**Density and lattice parameter a: results for crystals of space group Fm-3m that contain oxygen**

For 7 crystals of space group Fm-3m that contain oxygen, density and lattice parameter a were calculated with SevenNet-0 using SevenNet. The results are listed below.

| crystal | density (g/cm³) | a (Å) |
|---|---|---|
| ZrTiGe2O6 | 4.90 | 8.017 |
| Sr2TiSnO6 | 5.56 | 8.058 |
| ZrTiSn2O6 | 5.82 | 8.138 |
| Ce2ZrNiO6 | 6.58 | 8.098 |
| Ba2SrIrO6 | 6.63 | 8.671 |
| ZrTiPb2O6 | 7.90 | 8.174 |
| TaPb2BiO6 | 9.33 | 8.623 |

At the top of the density range is TaPb2BiO6 with 9.33 g/cm³. At the bottom is ZrTiGe2O6 with 4.90 g/cm³. In most pairs of crystals, the one with the larger lattice parameter a also has the higher density. Compare ZrTiSn2O6 and Ce2ZrNiO6: ZrTiSn2O6 has the larger lattice parameter a (8.138 Å, 8.098 Å), yet its density of 5.82 g/cm³ is lower than that of Ce2ZrNiO6, 6.58 g/cm³. Averaged over the 4 crystals that contain titanium, density is 6.04 g/cm³. Over the other crystals it is 7.51 g/cm³.